For this exercise, the density of states near the Fermi level and density of 14 crystals of space group Pm were calculated with r2SCAN, using VASP 6.6.1, and collected in the table below. The column for mean atomic mass did not come from the calculations. It was worked out from the formula.

| crystal | mean atomic mass (u) | DOS within 0.2 eV of the Fermi level (states/eV per atom) | density (g/cm³) |
|---|---|---|---|
| MgCdCu2O4 | 41 | 0.33 | 5.48 |
| Hf2VPtSi4 | 89 | 0.51 | 9.32 |
| Ni2Pt2Si3Ge | 83 | 0.25 | 9.99 |
| Pt2Te3Se | 142 | 0.30 | 9.37 |
| In3Ag3SnSb | 114 | 0.36 | 7.87 |
| In2Ag2Au3Sb3 | 140 | 0.32 | 10.02 |
| Hf6CN3 | 112 | 0.37 | 13.37 |
| Si4GeC3 | 28 | 0.09 | 3.69 |
| CuAg5Sn2 | 105 | 0.25 | 9.66 |
| Co4SiGe3 | 60 | 0.70 | 8.04 |
| HfNi2PtSi4 | 75 | 0.38 | 8.70 |
| PdPt3Si2Ge2 | 112 | 0.24 | 11.79 |
| PdIr3Si3Ge | 105 | 0.21 | 11.82 |
| CoNiPd2Si4 | 55 | 0.25 | 6.94 |

- Crystals with a higher density mostly had a higher mean atomic mass as well, though the tendency was not strict.
- One exception was Ni2Pt2Si3Ge. Its density of 9.99 g/cm³ was higher than the 7.87 g/cm³ of In3Ag3SnSb, but its mean atomic mass of 83 u was lower than the 114 u of In3Ag3SnSb.
- Despite having the heavier atoms, In3Ag3SnSb was the less dense crystal. Its volume per atom was 23.95 Å³, while that of Ni2Pt2Si3Ge was 13.80 Å³. Density is the mean atomic mass divided by the volume per atom, and here the volume ratio exceeded the mass ratio.
- The comparison of PdIr3Si3Ge and Pt2Te3Se gave a further exception. For PdIr3Si3Ge the density came out higher, at 11.82 g/cm³ against 9.37 g/cm³, and the mean atomic mass came out lower, at 105 u against 142 u.
- The heavier atoms of Pt2Te3Se would have raised its density, yet it was less dense than PdIr3Si3Ge. This was because each atom of Pt2Te3Se occupied more space, 25.16 Å³ against 14.75 Å³. Mean atomic mass divided by volume per atom gives the density, so the volume difference decided it.
- The crystals Hf2VPtSi4 and Pt2Te3Se had nearly the same density, 9.32 g/cm³ and 9.37 g/cm³, but clearly different mean atomic masses, 89 u and 142 u.
- Reading down the column, we found the highest density for Hf6CN3 (13.37 g/cm³) and the lowest density for Si4GeC3 (3.69 g/cm³).